Below are vdW-DF-C09 values of maximum gap near the Fermi level and maximum atomic spin moment for 9 point defects in crystals that contain magnesium, all calculated with SIESTA 5.4.2. All calculations used structures relaxed beforehand with PBEsol.

\begin{tabular}{lrrrr}
\hline
crystal & crystal structure & defect & max. gap near the Fermi level (eV) & max. spin moment of an atom (μB) \\
\hline
Mg2SiO4 & spinel & 12.5\% Ga & 4.657 & 0.10 \\
Mg2TiSiO6 & R3 & In-doped, cell of 40 atoms & 3.220 & 0.12 \\
Mg2OsH6 & Fm-3m & Na-doped, cell of 36 atoms & 3.172 & 0.21 \\
Mg4SiGeO8 & I-4 & Mg vacancy, cell of 27 atoms & 3.703 & 0.34 \\
Mg3CdO4 & Amm2 & Ag-doped, cell of 32 atoms & 1.143 & 0.36 \\
MgCdSeS & R3m & P-doped, cell of 28 atoms & 1.369 & 0.52 \\
MgTiB2O6 & R-3 & B vacancy, cell of 39 atoms & 2.569 & 0.56 \\
Mg4Se3S & Pm & As-doped, cell of 32 atoms & 2.048 & 0.60 \\
Mg2VBr6 & P-31m & Mn-doped, cell of 27 atoms & 0.716 & 4.53 \\
\hline
\end{tabular}

Values of maximum gap near the Fermi level range from 0.716 eV for Mn-doped Mg2VBr6 to 4.657 eV for Mg2SiO4 with 12.5% Ga. A larger maximum gap near the Fermi level mostly goes with a smaller maximum atomic spin moment, though not in every case. The B vacancy in MgTiB2O6 runs against this trend: its maximum gap near the Fermi level is larger than that of Ag-doped Mg3CdO4 (2.569 eV against 1.143 eV), yet its maximum atomic spin moment is larger (0.56 μB against 0.36 μB).